LDA calculations performed in GPAW provide the formation energy and Fermi velocity of the 11 crystals that contain tin collected here.

| crystal | structure | formation energy (eV/atom) | mean Fermi velocity (×10⁵ m/s) |
|---|---|---|---|
| FeOs2Sn | Heusler | 0.4579 | 2.7 |
| SiGe2Sn | P2 | 0.2143 | 10.5 |
| Cd2AgSn | F-43m | 0.1359 | 10.5 |
| GeSn | P2/c | 0.1067 | 10.7 |
| CuSn | NiAs type | −0.0732 | 11.7 |
| MgZnSn | half-Heusler | −0.1406 | 9.1 |
| LiMg2Sn | Cm | −0.1690 | 9.0 |
| CoNiSiSn | P4mm | −0.2018 | 3.4 |
| LiNi2Sn | Heusler | −0.3158 | 5.7 |
| Li2AgSn | Heusler | −0.3423 | 11.1 |
| Li2AuSn | F-43m | −0.6080 | 10.8 |

FeOs2Sn and Li2AuSn mark the two ends of the formation energy range, at 0.4579 eV/atom and −0.6080 eV/atom respectively. The Fermi velocity shows no systematic dependence on the formation energy for these crystals. The 4 crystals that contain lithium have a mean formation energy of −0.3588 eV/atom, compared with 0.0713 eV/atom for the others.